In this section we compare 9 crystals that contain copper. With PBEsol in SIESTA, we calculate their density and formation energy, which the table lists.

| crystal | structure | density (g/cm³) | formation energy (eV/atom) |
|---|---|---|---|
| LuCu4Pt | F-43m | 12.628 | −0.43 |
| NiCu4 | R-3m | 9.429 | 0.00 |
| ZnCuO2 | P4/mmm | 7.143 | −1.14 |
| TiCu | R-3m | 6.685 | 0.12 |
| Ba4ZnCu2HgO8 | I4/mmm | 6.359 | −1.83 |
| InCuTe2 | I-42d | 6.014 | −0.13 |
| AlGaCu2O4 | Imm2 | 5.683 | −1.81 |
| GaCuSe2 | R-3m | 5.272 | −0.14 |
| CuCl | zinc blende | 4.342 | −0.39 |

The highest density we find is that of LuCu4Pt, 12.628 g/cm³, and the lowest density is that of CuCl, 4.342 g/cm³. For this set of crystals, knowing the formation energy tells us little about the density.